Density, density of states near the Fermi level, lattice parameter c and volume per atom of crystals of space group P6/mmm that contain tantalum

For 6 crystals of space group P6/mmm that contain tantalum, the density, density of states near the Fermi level, lattice parameter c and volume per atom were calculated with SCAN using VASP, and the results are given below.

```json
[
  {"crystal": "Ta", "density (g/cm³)": 16.79, "DOS within 0.2 eV of the Fermi level (states/eV per atom)": 0.95, "c (Å)": 2.6849, "volume per atom (Å³)": 17.90},
  {"crystal": "TaAl2", "density (g/cm³)": 8.21, "DOS within 0.2 eV of the Fermi level (states/eV per atom)": 0.62, "c (Å)": 2.7571, "volume per atom (Å³)": 15.84},
  {"crystal": "TaP2", "density (g/cm³)": 9.30, "DOS within 0.2 eV of the Fermi level (states/eV per atom)": 0.58, "c (Å)": 2.8917, "volume per atom (Å³)": 14.45},
  {"crystal": "TaGa2", "density (g/cm³)": 11.35, "DOS within 0.2 eV of the Fermi level (states/eV per atom)": 0.49, "c (Å)": 2.7100, "volume per atom (Å³)": 15.62},
  {"crystal": "TaC2", "density (g/cm³)": 12.44, "DOS within 0.2 eV of the Fermi level (states/eV per atom)": 0.43, "c (Å)": 2.9972, "volume per atom (Å³)": 9.12},
  {"crystal": "TaB2", "density (g/cm³)": 12.40, "DOS within 0.2 eV of the Fermi level (states/eV per atom)": 0.32, "c (Å)": 3.3167, "volume per atom (Å³)": 9.04}
]
```

The lattice parameter c and the volume per atom largely run in opposite directions: the larger the volume per atom, the smaller the lattice parameter c in most cases. Against this tendency, the lattice parameter c of TaAl2 (2.7571 Å) is larger than that of TaGa2 (2.7100 Å), even though the volume per atom of TaAl2 (15.84 Å³) is larger than that of TaGa2 (15.62 Å³). The largest lattice parameter c in the table is found for TaB2 (3.3167 Å), the smallest for Ta (2.6849 Å).